Table of effective electron mass, formation energy and mean nearest-neighbour distance for 11 crystals that contain antimony. The calculations were done in VASP 6.6.1 with PBE. The mean atomic mass doesn't depend on the calculations at all. It follows from the formula.

```
crystal              electron mass (mₑ)  formation energy (eV/atom)  mean atomic mass (u)  mean nearest-neighbour distance (Å)
Al2InSbAs2 (Cm)                   0.053                     -0.3000                  73.4                               2.5456
Al4Ga2SbAs4P (C222)               0.100                     -0.3884                  58.3                               2.4690
Al3SbAs2 (I-4m2)                  0.108                     -0.3513                  58.8                               2.5331
Al4Sb2AsP (P-42m)                 0.143                     -0.3067                  57.2                               2.5086
CsAu3SbCl (P3m1)                  0.215                     -0.3647                 146.8                               2.7779
Li2BiSbO4 (Pmma)                  0.287                     -1.4499                  51.1                               2.1445
CaMg2Sb2 (P-3m1)                  0.297                     -0.7166                  66.4                               2.9507
B5Sb3As2 (R3m)                    0.318                      0.2782                  56.9                               2.1681
K2AgSbS4 (Fddd)                   0.402                     -0.6037                  54.5                               2.6516
ScBiSb2Te4Se2 (Pm)                0.413                     -0.4904                 116.6                               2.8629
Zr4BiSb3O14 (R-3m)                0.559                     -2.3044                  52.9                               2.1577
```

Roughly speaking, mean nearest-neighbour distance follows mean atomic mass: a higher mean atomic mass mostly goes with a larger mean nearest-neighbour distance. Al4Ga2SbAs4P and K2AgSbS4 don't fit this. The mean atomic mass of Al4Ga2SbAs4P is higher (58.3 u vs. 54.5 u), but its mean nearest-neighbour distance of 2.4690 Å is smaller than the 2.6516 Å of K2AgSbS4. The mean nearest-neighbour distance runs from 2.1445 Å for Li2BiSbO4 up to 2.9507 Å for CaMg2Sb2.